Calculations with PBE in VASP gave change in volume per atom, distance to the site's neighbours and density of states near the Fermi level for 17 point defects in crystals that contain arsenic, as tabulated below.

\begin{tabular}{lrrrrr}
\hline
crystal & crystal structure & defect & change in volume (\%) & mean distance to neighbours (Å) & DOS within 0.4 eV of the Fermi level (states/eV per atom) \\
\hline
LaSb2As3 & Amm2 & 8.33\% Sn, +1.5\% biaxial strain in the (10-10) plane & 0.91 & 3.056 & 0.4 \\
SrPd2As2 & I4/mmm & 10\% Ag & 0.76 & 2.676 & 0.4 \\
ScAlAs2 & R-3m & 7.14\% S & -0.39 & 2.736 & 0.3 \\
GaInAsN & P3m1 & 11.1\% S & -0.19 & 2.536 & 0.3 \\
Al5GaAs2N4 & P3m1 & C-doped, cell of 48 atoms & 0.20 & 1.977 & 0.1 \\
B2AsN & C2/m & 12.5\% C & -1.16 & 1.556 & 0.2 \\
ZrHfAs2 & P-6m2 & P-doped, cell of 32 atoms & -0.52 & 2.735 & 0.3 \\
Ga3InSb2As2 & R3m & 12.5\% N & -3.26 & 2.202 & 0.1 \\
RbHg4As3 & P4/mmm & 8.33\% Se & 3.73 & 2.439 & 0.3 \\
Ta2Nb2AsP3 & C2 & 12.5\% Hf & 0.77 & 2.607 & 0.3 \\
CdPd5As & P4/mmm & Si-doped, cell of 28 atoms & -0.80 & 2.461 & 0.4 \\
Ga2SbAs & R3m & 25\% Sn & -0.13 & 2.624 & 0.2 \\
In2AsP & R-3m & Sn-doped, cell of 28 atoms & 2.75 & 3.092 & 0.5 \\
Cu3AsSe4 & I-42m & Ge-doped, cell of 32 atoms & -0.53 & 2.453 & 0.4 \\
LiZnFe2As2 & P4mm & In-doped, cell of 24 atoms & 2.71 & 2.772 & 0.6 \\
CoAgAs4 & R-3m & 25\% Ge & -0.92 & 2.777 & 0.5 \\
Ga3AsPN & P3m1 & Se-doped, cell of 24 atoms & 2.69 & 2.522 & 0.1 \\
\hline
\end{tabular}

Sn-doped In2AsP has the largest distance to the site's neighbours, 3.092 Å, and B2AsN with 12.5% C the smallest, 1.556 Å. Crystals with a higher density of states near the Fermi level mostly have a larger distance to the site's neighbours as well. The tendency does not hold for Ge-doped Cu3AsSe4 and Ga2SbAs with 25% Sn. With density of states near the Fermi level values of 0.4 states/eV per atom and 0.2 states/eV per atom, the distance to the site's neighbours of Ge-doped Cu3AsSe4 is smaller: 2.453 Å against 2.624 Å. The same deviation appears for Si-doped CdPd5As and ScAlAs2 with 7.14% S. With 0.4 states/eV per atom against 0.3 states/eV per atom, the density of states near the Fermi level of Si-doped CdPd5As is higher. Its distance to the site's neighbours, 2.461 Å, is nevertheless smaller than that of ScAlAs2 with 7.14% S, 2.736 Å. Mean distance to the site's neighbours is 2.148 Å for the 4 crystals that contain nitrogen and 2.664 Å for the rest.